For 11 crystals that contain niobium, the electron mean free path at 300 K, Poisson's ratio and transverse speed of sound have been calculated with PBEsol, using the unnamed plane-wave code. The results are collected in the table below.

```
crystal     structure  electron mean free path at 300 K (nm)  Poisson's ratio  transverse speed of sound (km/s)
TiNbAl4          Amm2                                     10             0.22                             4.456
TiNb2Si2       P4/mbm                                     12             0.22                             4.581
ZrNb3Al2C2       P3m1                                      7             0.23                             4.286
Ti3Nb3Si4        Amm2                                      9             0.24                             4.430
Ta2Nb2CN3        P3m1                                      2             0.24                             4.275
NbN         NiAs type                                     15             0.24                             4.998
Nb2CoSi2         Immm                                      5             0.24                             4.361
TiNb3N4          Pmm2                                      7             0.25                             5.053
ZrHfNb2N4       P-6m2                                      6             0.26                             4.205
Nb4Al2CN        P-3m1                                      6             0.26                             3.925
Nb2Ru          I4/mmm                                      3             0.38                             2.482
```

Of the crystals in the table, NbN has the longest electron mean free path at 300 K, at 15 nm, and Ta2Nb2CN3 the shortest, at 2 nm. In general, the higher the transverse speed of sound, the longer the electron mean free path at 300 K, with some exceptions. The comparison of TiNb3N4 with TiNbAl4 runs against this tendency. Although the transverse speed of sound of TiNb3N4 is higher, at 5.053 km/s compared with 4.456 km/s, its electron mean free path at 300 K of 7 nm is shorter than the 10 nm of TiNbAl4. The tendency is not followed by Ta2Nb2CN3 and Nb4Al2CN either. For Ta2Nb2CN3 the transverse speed of sound is 4.275 km/s and for Nb4Al2CN it is 3.925 km/s, so that Ta2Nb2CN3 has the higher transverse speed of sound. Its electron mean free path at 300 K, however, is shorter: 2 nm for Ta2Nb2CN3 against 6 nm for Nb4Al2CN. The 3 crystals that contain carbon have a mean electron mean free path at 300 K of 5 nm, compared with 8 nm for the others. Although the transverse speed of sound of NbN (4.998 km/s) is close to that of TiNb3N4 (5.053 km/s), their electron mean free paths at 300 K differ markedly, at 15 nm and 7 nm.